Calculated elastic constant C12, Young's modulus and maximum zone-centre phonon frequency without LO shift of crystals of space group P-3m1

Below are 7 crystals of space group P-3m1 with their elastic constant C12, Young's modulus and maximum zone-centre phonon frequency without LO shift. All values were calculated with SevenNet-l3i5 in SevenNet.

| crystal | C12 (GPa) | Young's modulus (GPa) | max. phonon at Γ, no LO shift (cm⁻¹) |
|---|---|---|---|
| HfV2C3 | 193.2 | 404.31 | 682.96 |
| HfNbC2 | 136.3 | 352.21 | 630.93 |
| Ce2TiO6 | 143.8 | 184.30 | 602.31 |
| Al2Co9Ge | 114.5 | 131.34 | 298.76 |
| MnCrAs2 | 94.9 | 128.82 | 218.58 |
| Lu2YF9 | 57.2 | 115.29 | 597.78 |
| Cs4NbPtF12 | 11.6 | 10.93 | 621.85 |

The elastic constant C12 ranges from 11.6 GPa for Cs4NbPtF12 up to 193.2 GPa for HfV2C3. Broadly, the higher the elastic constant C12, the higher the Young's modulus, though the rule is not strict. Ce2TiO6 has a higher elastic constant C12 than HfNbC2 (143.8 GPa against 136.3 GPa), but its Young's modulus, 184.30 GPa, is lower than that of HfNbC2, 352.21 GPa.